For 11 crystals of two elements, the densities of states near the Fermi level were calculated with WC+SOC. The calculations were run in FLEUR, and the results are collected in the table below. Structural relaxation preceded these calculations and was done with r2SCAN. The mean atomic mass is determined by the formula and does not depend on the calculations.

| crystal | structure | DOS within 0.2 eV of the Fermi level (states/eV per atom) | mean atomic mass (u) |
|---|---|---|---|
| InCu3 | Cu3Au type | 0.290 | 76.36 |
| InAu3 | Cu3Au type | 0.321 | 176.43 |
| AuSn | NiAs type | 0.336 | 157.84 |
| AuPb | NiAs type | 0.354 | 202.08 |
| AuSi | NiAs type | 0.396 | 112.53 |
| WP | WC type | 0.404 | 107.41 |
| InNi | CsCl type | 0.466 | 86.76 |
| AlMo | Cmmm | 0.581 | 61.47 |
| YPt | Pnma | 0.599 | 141.99 |
| NiRu | P4/mmm | 1.388 | 79.88 |
| PtRu | P4/mmm | 1.405 | 148.07 |

No clear trend connects the mean atomic mass with the density of states near the Fermi level here. A mean density of states near the Fermi level of 0.352 states/eV per atom is found for the 4 crystals that contain gold. The rest of the table gives a mean of 0.733 states/eV per atom.